### Table of density and mean nearest-neighbour distance for crystals of space group I4/mmm

The table below lists the density and mean nearest-neighbour distance of 7 crystals of space group I4/mmm, calculated with r2SCAN in GPAW 26.7.0. No calculation was needed for the mean atomic mass, which is given by the formula.

```
crystal	mean atomic mass (u)	density (g/cm³)	mean nearest-neighbour distance (Å)
Cs2SnPbBr6	107	4.4	3.1675
Al3In	49	4.4	2.9333
LiCu2P2	39	4.6	2.3809
AlIn3	93	6.5	3.1723
BaFe2As2	80	6.7	2.5265
LaNi2B2C	48	6.9	1.8972
LaRh2B2C	63	8.0	1.9509
```

As a rule, the mean atomic mass tends to be higher where the mean nearest-neighbour distance is larger. An example that does not fit is Al3In, whose mean nearest-neighbour distance (2.9333 Å) is larger than that of BaFe2As2 (2.5265 Å), although its mean atomic mass (49 u) is lower than that of BaFe2As2 (80 u). At the top of the range in mean nearest-neighbour distance sits AlIn3 with 3.1723 Å, and at the bottom LaNi2B2C with 1.8972 Å.